### Crystals that contain manganese, maximum atomic spin moment, elastic constant C12 and volume per atom

This table lists the maximum atomic spin moment, elastic constant C12 and volume per atom of 9 crystals that contain manganese, which I calculated with PBE in CP2K. Note on the mean atomic mass: it is derived from the formula, not from the calculations.

```
crystal     structure  max. spin moment of an atom (μB)  mean atomic mass (u)  C12 (GPa)  volume per atom (Å³)
Mn3Sb      Cu3Au type                             2.136                    72      127.3                13.951
MnRh2Sn       Heusler                             4.114                    95      160.2                15.957
MnZnSO           P3m1                             4.833                    42       71.1                16.784
MnS         rock salt                             4.728                    43       33.6                17.106
MnCd        CsCl type                             4.146                    84       63.8                18.430
MnAg2Sn       Heusler                             4.432                    97       78.2                19.182
MnIrSb   half-Heusler                             3.770                   123      101.3                19.409
MnCdS2          P-3m1                             4.717                    58       60.8                19.505
MnPtSb   half-Heusler                             4.460                   124       88.5                20.612
```

On the whole, a higher elastic constant C12 goes with a smaller maximum atomic spin moment in this table. MnZnSO has a higher elastic constant C12 than MnCdS2 (71.1 GPa against 60.8 GPa), yet its maximum atomic spin moment is larger (4.833 μB against 4.717 μB). Of all the crystals here, MnRh2Sn has the highest elastic constant C12 (160.2 GPa) and MnS the lowest elastic constant C12 (33.6 GPa). I split the table into the 3 crystals that contain sulfur and the others. The mean elastic constant C12 is 55.2 GPa for the first group and 103.2 GPa for the second.